Calculated defect formation energy and outward shift of the neighbours are given for 15 lithium vacancies. The calculations used PBE and were run in the unnamed plane-wave code.

| crystal | crystal structure | defect | defect formation energy (eV) | mean outward shift of neighbours (Å) |
|---|---|---|---|---|
| Li7Pb2 | Cmmm | Li vacancy (site 1 of 6), cell of 35 atoms | 0.306 | -0.203 |
| LiNbO3 | R3c | Li vacancy, cell of 39 atoms | 5.023 | 0.114 |
| LiHO | – | Li vacancy, sheet, cell of 23 atoms | 5.023 | 0.175 |
| LiAgO | P-42m | Li vacancy, cell of 23 atoms | 3.056 | 0.736 |
| LiTiO2 | I4_1/amd | Li vacancy, cell of 31 atoms | 1.478 | 0.050 |
| LiAg | P3m1 | Li vacancy (site 1 of 2), cell of 35 atoms | 0.516 | -0.025 |
| NaLiAg2O2 | C2/c | Li vacancy, cell of 23 atoms | 3.550 | 0.304 |
| Li2Ga4PtRh | R-3m | Li vacancy, cell of 31 atoms | 0.613 | -0.117 |
| LiBr | rock salt | Li vacancy, cell of 53 atoms | 0.761 | 0.082 |
| Li2In2Ag | R3m | Li vacancy (8-fold site), cell of 34 atoms | 0.508 | -0.250 |
| Li4SiO4 | P-1 | Li vacancy (site 1 of 4), cell of 53 atoms | 4.629 | 0.198 |
| Li2CuWMoO8 | P1 | Li vacancy (site 1 of 2), cell of 25 atoms | 4.434 | 0.108 |
| Li6WSiS8 | P-42m | Li vacancy (site 2 of 3), cell of 31 atoms | 2.703 | -0.030 |
| Li2MgMn3O8 | R-3m | Li vacancy, cell of 55 atoms | 4.588 | 0.032 |
| Li2TaNbO6 | R3 | Li vacancy (site 1 of 2), cell of 39 atoms | 5.400 | 0.088 |

The defect formation energy ranges from 0.306 eV for the Li vacancy in Li7Pb2 to 5.400 eV for the Li vacancy in Li2TaNbO6. There is a tendency for the defect formation energy to be higher in crystals whose outward shift of the neighbours is larger, with some exceptions. A counterexample is the Li vacancy in LiAgO against the Li vacancy in Li2TaNbO6: its outward shift of the neighbours is larger (0.736 Å against 0.088 Å), but its defect formation energy of 3.056 eV is lower than the 5.400 eV of the Li vacancy in Li2TaNbO6. A further exception is the Li vacancy in NaLiAg2O2. Its outward shift of the neighbours is larger than that of the Li vacancy in LiNbO3 (0.304 Å against 0.114 Å), yet its defect formation energy is lower (3.550 eV against 5.023 eV). The defects are neutral. Their energies refer to atoms exchanged with the pure elements.